**Mean nearest-neighbour distance and surface energy of films that contain nitrogen**

Here 13 films that contain nitrogen appear with their mean nearest-neighbour distance and surface energy, each computed with PET-OMAD-S using UPET.

| crystal | crystal structure | film | mean nearest-neighbour distance (Å) | surface energy (J/m²) |
|---|---|---|---|---|
| GaAl3N4(010) | Cm | 6.3 Å | 1.83 | 2.20 |
| ZrN(110) | rock salt | 11.4 Å | 2.20 | 2.84 |
| MgHfN2(110) | I-42d | 5.1 Å | 2.00 | 1.81 |
| MoN(11-20) | WC type | 4.3 Å | 2.07 | 2.31 |
| ScGaN2(11-20) | P3m1 | 5.1 Å | 1.93 | 1.52 |
| Hf2TiN3(100) | P2_1/m | 16.2 Å | 2.12 | 2.79 |
| HfTi2N3(10-10) | P-3m1 | 10.7 Å | 2.04 | 2.91 |
| MgSiN2(010) | Pna2_1 | 6.5 Å | 1.78 | 2.07 |
| Ta3CN2(010) | Amm2 | 4.6 Å | 2.00 | 3.10 |
| TiNb2N3(010) | Cmcm | 7.6 Å | 2.11 | 2.01 |
| HfN(001) | rock salt | 9.0 Å | 2.18 | 1.42 |
| ScN(001) | rock salt | 20.3 Å | 2.21 | 1.36 |
| Ge3N4(0001) | P6_3/m | 6.1 Å | 1.78 | 2.04 |

The mean nearest-neighbour distance and the surface energy show no clear relation in this table.